**Crystals of two elements: minimum optical phonon frequency, mean nearest-neighbour distance, density and maximum zone-centre phonon frequency without LO shift**

The table lists the minimum optical phonon frequency, mean nearest-neighbour distance, density and maximum zone-centre phonon frequency without LO shift of 9 crystals of two elements, calculated with HSE12s in the unnamed plane-wave code.

```
crystal   structure  min. optical phonon at Γ (cm⁻¹)  mean nearest-neighbour distance (Å)  density (g/cm³)  max. phonon at Γ, no LO shift (cm⁻¹)
Au7Sn         Fm-3m                               36                                 2.95             17.1                                   137
Pt7Sn         Fm-3m                               67                                 2.80             19.8                                   191
InMo3        P4/mmm                              125                                 2.71              9.9                                   295
Hf2Ni        I4/mcm                               96                                 2.70             12.8                                   210
TiAl3    Cu3Au type                              272                                 2.80              3.5                                   357
GaCu7         Fm-3m                               99                                 2.60              8.6                                   227
RuO2         rutile                              208                                 1.89              7.3                                   754
NiGe           Pnma                              107                                 2.32              8.3                                   276
TiNi3    Cu3Au type                              182                                 2.51              8.3                                   277
```

As a rule, though with exceptions, the crystals with a higher maximum zone-centre phonon frequency without LO shift also have a higher minimum optical phonon frequency. The tendency does not hold for InMo3 and TiNi3. Although InMo3 has the higher maximum zone-centre phonon frequency without LO shift, 295 cm⁻¹ compared with 277 cm⁻¹, its minimum optical phonon frequency of 125 cm⁻¹ is lower than the 182 cm⁻¹ of TiNi3. TiAl3 shows the highest minimum optical phonon frequency, 272 cm⁻¹, while Au7Sn shows the lowest minimum optical phonon frequency, 36 cm⁻¹.